Change in volume per atom and distance to the site's neighbours in point defects in crystals that contain nickel

I calculated the change in volume per atom and distance to the site's neighbours of 6 point defects in crystals that contain nickel with SCAN, using GPAW, and the table lists the results.

| crystal | crystal structure | defect | change in volume (%) | mean distance to neighbours (Å) |
|---|---|---|---|---|
| CoNiSi4 | P4/mmm | 25% Ge | 4.192 | 2.5669 |
| Co2NiCu3 | P-3m1 | 25% Pd | 3.934 | 2.5912 |
| Co3NiSi8 | Pm-3m | Cu-doped, cell of 24 atoms | 1.220 | 2.3778 |
| AlNi | CsCl type | 25% Ga | 0.314 | 2.4726 |
| SrNi2As2 | I4/mmm | 25% P, +3% biaxial strain in the (001) plane | -1.323 | 2.2126 |
| Ni3Pb2S2 | R-3m | 25% P | -1.414 | 2.1681 |

Where one crystal has a larger distance to the site's neighbours than another, its change in volume per atom is usually larger too. Compare Co2NiCu3 with 25% Pd and CoNiSi4 with 25% Ge. Although the distance to the site's neighbours of Co2NiCu3 with 25% Pd (2.5912 Å) is larger than that of CoNiSi4 with 25% Ge (2.5669 Å), the change in volume per atom of Co2NiCu3 with 25% Pd (3.934 %) is smaller than that of CoNiSi4 with 25% Ge (4.192 %). Taking only the 3 crystals that contain cobalt, I get a mean distance to the site's neighbours of 2.5120 Å. For the rest the mean is 2.2844 Å. No crystal here exceeds the distance to the site's neighbours of Co2NiCu3 with 25% Pd, which is 2.5912 Å, and none falls below that of Ni3Pb2S2 with 25% P, which is 2.1681 Å.